For 16 crystals of space group P-6m2 that contain tellurium we have calculated the density, lattice parameter a and formation energy with rev-vdW-DF2, and the runs were done in VASP. The results are tabulated below. Mean atomic masses are worked out from the formulae alone and are not part of the computed results.

| crystal | density (g/cm³) | a (Å) | formation energy (eV/atom) | mean atomic mass (u) |
|---|---|---|---|---|
| W3MoTe8 | 9.1 | 3.535 | -0.1029 | 139 |
| W3SnTe2Se6 | 8.4 | 3.437 | -0.2398 | 117 |
| WMo3Te8 | 8.1 | 3.534 | -0.2054 | 124 |
| NbWTe2Se2 | 8.1 | 3.494 | -0.4670 | 115 |
| NbTlTe2Se2 | 7.6 | 3.793 | -0.0964 | 118 |
| NbMo3Te8 | 7.6 | 3.567 | -0.2954 | 117 |
| Mo3SnTe8 | 7.5 | 3.549 | -0.1627 | 119 |
| ZrReTe2S2 | 7.3 | 3.393 | -0.4428 | 99 |
| WSnTe2S2 | 7.2 | 3.579 | -0.1577 | 104 |
| TiWTe2S2 | 7.1 | 3.304 | -0.6572 | 92 |
| NbInTe2Se2 | 6.7 | 3.746 | -0.2693 | 103 |
| NbGaTe2Se2 | 6.7 | 3.651 | -0.2545 | 96 |
| Sn2Te3Se | 6.5 | 4.104 | -0.0760 | 117 |
| SnTeSe | 6.4 | 4.029 | -0.0892 | 108 |
| CdPbTe2 | 5.7 | 4.587 | -0.1366 | 144 |
| GaInTe2 | 5.5 | 4.218 | -0.2922 | 110 |

For lattice parameter a, the extremes are CdPbTe2 at 4.587 Å and TiWTe2S2 at 3.304 Å, the former being the largest and the latter the smallest in the set. Density and lattice parameter a broadly run against each other here: a higher density usually comes with a smaller lattice parameter a.

W3MoTe8 goes against this: its density is higher than that of TiWTe2S2 (9.1 g/cm³ against 7.1 g/cm³), yet its lattice parameter a is larger (3.535 Å against 3.304 Å). The same happens with WMo3Te8 and ZrReTe2S2. With 8.1 g/cm³ for WMo3Te8 against 7.3 g/cm³ for ZrReTe2S2, WMo3Te8 has the higher density, and still its lattice parameter a (3.534 Å) is larger than that of ZrReTe2S2 (3.393 Å). In the series NbGaTe2Se2 3.651 Å, NbInTe2Se2 3.746 Å, NbTlTe2Se2 3.793 Å, only one element is swapped for the next one down its group, and the lattice parameter a increases at every step.